## Films that contain indium: minimum direct gap, electron affinity, ionisation energy and mean nearest-neighbour distance

Using VASP at the r2SCAN level, we obtained the minimum direct gap, electron affinity, ionisation energy and mean nearest-neighbour distance of 9 films that contain indium, as listed below.

```
crystal,crystal structure,film,minimum direct gap (eV),electron affinity (eV),ionisation energy (eV),mean nearest-neighbour distance (Å)
GaIn2Sb3(010),Imm2,13.5 Å,0.61,4.11,4.631,2.73
Al2InSb3(100),I-4m2,6.7 Å,0.79,4.70,4.982,2.71
Ga2InAs3(010),Imm2,18.7 Å,0.93,4.19,5.115,2.47
YSc2AlInN5(010),Imm2,6.9 Å,1.33,2.59,3.914,2.19
GaIn2P3(010),Imm2,18.2 Å,1.41,3.86,5.274,2.43
AlInBSb3(010),Cm,4.2 Å,1.47,3.70,5.097,2.39
LiInSi2O6(001),C2/c,5.1 Å,1.83,4.40,6.229,1.68
Ga2In3As5(11-20),R3m,4.2 Å,2.06,3.56,5.412,2.48
Al2InN3(110),Cmc2_1,14.7 Å,2.12,3.43,5.531,1.91
```

There is a clear tendency for the minimum direct gap to be smaller in crystals whose mean nearest-neighbour distance is larger. One departure from this trend involves Ga2In3As5(11-20) and YSc2AlInN5(010): although the mean nearest-neighbour distance of Ga2In3As5(11-20) is larger (2.48 Å versus 2.19 Å), its minimum direct gap, 2.06 eV, is larger than that of YSc2AlInN5(010), 1.33 eV. Ga2InAs3(010) and Ga2In3As5(11-20) have nearly the same mean nearest-neighbour distance (2.47 Å and 2.48 Å) but clearly different minimum direct gaps (0.93 eV and 2.06 eV).